Exercise: shear modulus, bulk modulus and mean nearest-neighbour distance of crystals that contain tin

The table lists 13 crystals that contain tin together with their shear modulus, bulk modulus and mean nearest-neighbour distance. All values were calculated with rigid-ion Morse in LAMMPS 22 Jul 2025.

| crystal | structure | shear modulus (GPa) | bulk modulus (GPa) | mean nearest-neighbour distance (Å) |
|---|---|---|---|---|
| Si6GeSnO16 | C2 | 26.6 | 8.4 | 1.61 |
| SnSiO4 | C2 | 16.9 | 46.9 | 1.68 |
| SnSiO4 | Pmma | 22.0 | 97.2 | 1.71 |
| Al2SnO5 | Pnma | 68.0 | 143.3 | 1.78 |
| SiGe2SnO8 | P2 | 103.0 | 203.3 | 1.79 |
| ZrTi2SnO8 | I-4 | 60.3 | 173.2 | 1.86 |
| ZrSiGeSnO8 | Pmmm | 115.9 | 262.8 | 1.91 |
| TiSnO4 | Pmmm | 121.8 | 219.8 | 1.98 |
| SnO2 | Pbcn | 110.5 | 208.7 | 2.02 |
| MgZnSn2O6 | Pmc2_1 | 94.2 | 147.5 | 2.03 |
| ZrSnO4 | P2_1/c | 137.7 | 255.4 | 2.07 |
| BaSrTiSnO6 | Pmmm | 90.9 | 159.7 | 2.15 |
| Ba2SrZrSn2O9 | P3m1 | 94.1 | 161.5 | 2.23 |

Compare any two crystals in the table. In most cases, the one with the higher bulk modulus also has the higher shear modulus. An exception to the trend: ZrTi2SnO8 has a higher bulk modulus than MgZnSn2O6 (173.2 GPa against 147.5 GPa), but a lower shear modulus (60.3 GPa against 94.2 GPa).